What follows are calculated lattice parameter b, band gap and volume per atom for 15 crystals of space group P-1 that contain chlorine. I did the calculations in VASP at the PBE+D3(BJ) level. These results don't show which of the crystals can be made. Some of them exist only on paper.

\begin{tabular}{lrrr}
\hline
crystal & b (Å) & band gap (eV) & volume per atom (Å³) \\
\hline
SbI3Cl8 & 7.12 & 0.93 & 31.8 \\
ZrBr2Cl2 & 6.58 & 2.91 & 30.3 \\
ZrHfCl8 & 7.40 & 3.61 & 27.4 \\
HfSnCl8 & 7.34 & 2.48 & 27.3 \\
Cd3Br2Cl4 & 6.75 & 2.95 & 26.5 \\
ZrTiCl8 & 7.32 & 2.52 & 26.2 \\
HfTiCl8 & 7.31 & 2.44 & 26.1 \\
MgZnBr3Cl & 7.44 & 3.43 & 24.9 \\
AgSbCl4 & 6.63 & 0.00 & 24.7 \\
In4P3Cl3 & 6.80 & 0.00 & 24.5 \\
AgAsCl4 & 6.58 & 0.00 & 24.1 \\
AlInAg2Cl8 & 7.35 & 1.90 & 23.8 \\
Mg2BrCl3 & 7.11 & 5.09 & 23.3 \\
Mg2ZnCdCl8 & 7.32 & 4.14 & 22.6 \\
Re3Se4Cl & 6.62 & 0.95 & 21.8 \\
\hline
\end{tabular}

The spread in volume per atom is set by SbI3Cl8, at 31.8 Å³, and Re3Se4Cl, at 21.8 Å³. Volume per atom and lattice parameter b don't seem to be connected here in any obvious way. I averaged the volume per atom separately: 28.0 Å³ for the 3 crystals that contain zirconium, and 25.1 Å³ for the rest.